## Band gaps across crystals of space group R3c

The band gaps below were calculated for 10 crystals of space group R3c with PBE, using Quantum ESPRESSO 7.5. The geometries used here were relaxed with PBEsol beforehand. The mean atomic mass column is derived from the formula, not computed.

| crystal | band gap (eV) | mean atomic mass (u) |
|---|---|---|
| ScAlO3 | 4.78 | 24 |
| MgTiO3 | 3.54 | 24 |
| ScInC3N6 | 2.76 | 25 |
| ScGaO3 | 3.98 | 33 |
| InBiC3N6 | 2.66 | 40 |
| ZrZnO3 | 3.81 | 41 |
| ScInO3 | 2.96 | 42 |
| MgHfO3 | 5.32 | 50 |
| HfZnO3 | 3.68 | 58 |
| RuBiO3 | 0.00 | 72 |

At 5.32 eV, the band gap of MgHfO3 is the largest in the table. At 0.00 eV, that of RuBiO3 is the smallest. In this table, mean atomic mass and band gap show no clear relation. Down the group, the band gap falls step by step: ScAlO3 4.78 eV, ScGaO3 3.98 eV, ScInO3 2.96 eV.

Band gaps from PBE are usually smaller than measured ones.